# Crystals of space group Cm: band gaps

For 13 crystals of space group Cm, the band gaps were calculated with r2SCAN, using GPAW 26.7.0. The results are collected in the table that follows. The geometries were not optimised in these calculations but taken from an earlier relaxation with PBEsol. Unlike the other columns, the mean atomic mass was not calculated but derived from each formula.

```
crystal      mean atomic mass (u)  band gap (eV)
TlGeI2Br                      122          0.926
GeSn3Te2Se2                   105          0.000
Zn6Te5Se                       92          1.684
CuAgSi4Sb6                     85          0.000
Mg5CdTe5Se                     79          2.599
Al2In3As3P2                    69          1.023
TaVCdO6                        49          2.293
AlGa                           48          0.000
AlGa3In2N6                     46          1.568
Al4As3P                        45          2.087
Si5Ge3                         45          0.737
AlGa9In2N12                    44          2.052
CrAlB3                         22          0.000
```

Within this set, band gap and mean atomic mass vary without an evident link.